For 12 crystals of space group P4_2/mnm, the table reports the density, volume per atom and minimum direct gap. These are calculated values: VASP was used with HSE06 throughout. The mean atomic mass in the table is not a result of the calculations. It follows directly from the chemical formula.

| crystal | density (g/cm³) | volume per atom (Å³) | minimum direct gap (eV) | mean atomic mass (u) |
|---|---|---|---|---|
| In3Ru | 8.3 | 22.285 | 1.1 | 111.38 |
| In3Os | 9.8 | 22.592 | 1.3 | 133.67 |
| CdS | 4.5 | 26.850 | 2.3 | 72.23 |
| MgTe | 3.6 | 35.169 | 3.3 | 75.95 |
| ZnS | 3.9 | 20.942 | 3.4 | 48.72 |
| MgSe | 3.1 | 27.391 | 3.6 | 51.64 |
| NaO | 2.1 | 15.235 | 4.0 | 19.49 |
| Ta2ZnO6 | 8.4 | 11.517 | 4.4 | 58.14 |
| MgS | 2.0 | 23.622 | 4.5 | 28.18 |
| BeS | 2.3 | 14.949 | 4.9 | 20.54 |
| LiO | 2.0 | 9.710 | 5.9 | 11.47 |
| BeO | 2.9 | 7.089 | 9.2 | 12.51 |

Of all crystals in the table, MgTe has the largest volume per atom (35.169 Å³) and BeO the smallest (7.089 Å³). Looking at the minimum direct gap and the volume per atom side by side, one tends to fall as the other rises. MgSe and In3Ru go against this tendency. The minimum direct gap of MgSe (3.6 eV) is larger than that of In3Ru (1.1 eV), yet its volume per atom (27.391 Å³) is larger than the volume per atom of In3Ru (22.285 Å³). Likewise, MgS has a larger minimum direct gap than ZnS (4.5 eV and 3.4 eV), yet the volume per atom of MgS (23.622 Å³) is larger than the volume per atom of ZnS (20.942 Å³). If the table is split into the 4 crystals that contain oxygen and the rest, the mean volume per atom is 10.888 Å³ for the first group and 24.225 Å³ for the second. The volume per atom increases step by step along MgS 23.622 Å³, MgSe 27.391 Å³, MgTe 35.169 Å³, where one element is exchanged for the one below it in the same group.